**Work function and density of states near the Fermi level in a set of films with (001) faces**

Using GPAW 26.7.0 at the LDA level, I obtained the work function and density of states near the Fermi level for 7 films with (001) faces, as tabulated below. The structures used here had been relaxed beforehand with r2SCAN, a different method.

| crystal | crystal structure | film | work function (eV) | DOS within 0.2 eV of the Fermi level (states/eV per atom) |
|---|---|---|---|---|
| Hf2NbC3(001) | I4/mmm | 20.4 Å | 3.90 | 0.234 |
| Ti2MoSi6(001) | C222 | 12.9 Å | 3.92 | 0.624 |
| MgZn2(001) | C2/c | 4.8 Å | 4.14 | 0.438 |
| HfTa2Si6(001) | C222 | 6.6 Å | 4.37 | 0.858 |
| TiGe2(001) | Fddd | 13.1 Å | 4.39 | 0.719 |
| YC2(001) | I4/mmm | 9.2 Å | 4.69 | 0.372 |
| TiIrSi2(001) | P2_1/m | 18.1 Å | 5.06 | 0.544 |

No consistent trend links the work function to the density of states near the Fermi level among these crystals.